We consider 17 nitrogen-doped crystals. Their gap between filled and empty levels and maximum atomic spin moment were calculated with CP2K 2026.2 at the PBE level and are listed below. All structures were first relaxed with PBEsol, and the calculations were then performed on them.

| crystal | crystal structure | defect | gap between filled and empty levels (eV) | max. spin moment of an atom (μB) |
|---|---|---|---|---|
| MgO | rock salt | N-doped, cell of 32 atoms | 0.00 | 0.76 |
| Bi2SO2 | I4/mmm | N-doped, cell of 25 atoms | 0.00 | 0.22 |
| SrLi2Nb2O7 | Cmcm | N-doped, cell of 24 atoms | 0.00 | 0.71 |
| ScInCu2O4 | C2/m | N-doped, −0.75% biaxial strain in the (001) plane, cell of 32 atoms | 0.00 | 0.21 |
| SiC3 | R3m | N-doped, −0.75% biaxial strain in the (0001) plane, cell of 28 atoms | 0.22 | 0.64 |
| Zn2Al3InO8 | Cm | N-doped, cell of 28 atoms | 0.37 | 0.70 |
| SrTiO3 | P4/mmm | N-doped, +1% biaxial strain in the (001) plane, cell of 30 atoms | 0.37 | 0.75 |
| Y2TaNbO8 | P1 | N-doped, cell of 24 atoms | 0.63 | 0.68 |
| Sr2MgB2S6 | C2/m | N-doped, cell of 33 atoms | 0.70 | 0.79 |
| Si3GeO8 | Cmmm | N-doped, cell of 48 atoms | 0.86 | 0.91 |
| LaScTa2O8 | Cm | N-doped, cell of 24 atoms | 0.87 | 0.80 |
| GeSn3O8 | Immm | N-doped, cell of 24 atoms | 0.90 | 0.93 |
| TiSi3O8 | Immm | N-doped, cell of 36 atoms | 0.97 | 0.88 |
| LuScSi2O7 | C2 | N-doped, cell of 33 atoms | 1.02 | 0.84 |
| ZrHfGe2O8 | I-4 | N-doped, cell of 24 atoms | 1.10 | 0.89 |
| Ta2O5 | Pbam | N-doped, cell of 28 atoms | 1.36 | 0.80 |
| GeO2 | I4_1/amd | N-doped, cell of 30 atoms | 1.41 | 0.83 |

A tendency can be seen in the table: a larger gap between filled and empty levels mostly comes with a larger maximum atomic spin moment. N-doped Ta2O5 and N-doped Si3GeO8 form an exception: with gap between filled and empty levels values of 1.36 eV and 0.86 eV, the maximum atomic spin moment of N-doped Ta2O5 (0.80 μB) is smaller than that of N-doped Si3GeO8 (0.91 μB).

A further exception is found when N-doped GeO2 is compared with N-doped GeSn3O8: N-doped GeO2 has the larger gap between filled and empty levels (1.41 eV against 0.90 eV), yet its maximum atomic spin moment is smaller than that of N-doped GeSn3O8 (0.83 μB against 0.93 μB). For the 4 crystals that contain germanium, the gap between filled and empty levels averages 1.07 eV, against 0.50 eV for the other crystals.